The table lists the volume per atom and band gap of 10 crystals that contain aluminium, as calculated with LDA in CP2K 2026.2. The mean atomic mass is given by the formula of each crystal and does not come from the calculations.

| crystal | structure | volume per atom (Å³) | band gap (eV) | mean atomic mass (u) |
|---|---|---|---|---|
| Al3GaInSb5 | R3m | 29.30 | 0.19 | 87.4 |
| AlIn2As3 | I-4m2 | 25.71 | 0.28 | 80.2 |
| AlGa2InAs4 | Cm | 23.52 | 0.36 | 72.6 |
| RbKAl2Br8 | Cmmm | 30.52 | 2.28 | 68.1 |
| Al2TlP3 | I-4m2 | 21.94 | 1.12 | 58.5 |
| Y2AlInN4 | P-4m2 | 14.30 | 0.26 | 47.0 |
| Al3Ga3As2N4 | P3m1 | 13.88 | 0.00 | 41.3 |
| Al4AsP3 | Pm-3m | 16.18 | 0.00 | 34.5 |
| Sc6AlN7 | R-3m | 10.48 | 0.00 | 28.2 |
| Al3B3SbN5 | Cm | 14.39 | 0.00 | 25.4 |

For the 4 crystals that contain nitrogen, the band gap averages 0.07 eV. The other crystals average 0.70 eV. The volume per atom broadly follows the band gap: where the band gap is larger, the volume per atom is mostly larger too. One exception concerns Al2TlP3 and Al3GaInSb5. The band gap is larger for Al2TlP3 (1.12 eV) than for Al3GaInSb5 (0.19 eV), while the volume per atom of Al2TlP3, at 21.94 Å³, is smaller than that of Al3GaInSb5, at 29.30 Å³. A further exception is Y2AlInN4. Its band gap of 0.26 eV is larger than the 0.00 eV of Al4AsP3, yet its volume per atom, 14.30 Å³, is smaller than that of Al4AsP3 (16.18 Å³). Band gaps calculated with LDA are usually smaller than measured ones. Calculations of this kind do not show whether all of these crystals can be made, and some of them exist only on paper.